# Data on crystals that contain sodium: mean nearest-neighbour distance, effective electron mass and band gap

Calculations with RPBE in SIESTA 5.4.2 provided the mean nearest-neighbour distance, effective electron mass and band gap for the 7 crystals that contain sodium in the following table.

| crystal | mean nearest-neighbour distance (Å) | electron mass (mₑ) | band gap (eV) |
|---|---|---|---|
| Na3Li3Sb2 (P3m1) | 2.9957 | 0.12 | 0.853 |
| Na3Li3As2 (P3m1) | 2.8198 | 0.10 | 0.601 |
| NaSnP (P6_3mc) | 2.7868 | 0.28 | 0.608 |
| Na3Li3P2 (P3m1) | 2.7314 | 0.16 | 1.008 |
| KNaNbSbO6 (F-43m) | 2.1786 | 0.33 | 1.575 |
| Na2TaNbO6 (R3) | 2.0447 | 0.73 | 2.547 |
| NaTaO3 (R-3) | 2.0325 | 2.21 | 4.636 |

On the whole, the mean nearest-neighbour distance runs against the band gap, with a larger band gap usually accompanied by a smaller mean nearest-neighbour distance. This does not hold for Na3Li3Sb2 and Na3Li3As2. The band gap of Na3Li3Sb2 is larger (0.853 eV against 0.601 eV), while its mean nearest-neighbour distance is larger (2.9957 Å against 2.8198 Å). Replacing one element by the next heavier member of its group does not move the band gap consistently one way: Na3Li3P2 1.008 eV, Na3Li3As2 0.601 eV, Na3Li3Sb2 0.853 eV.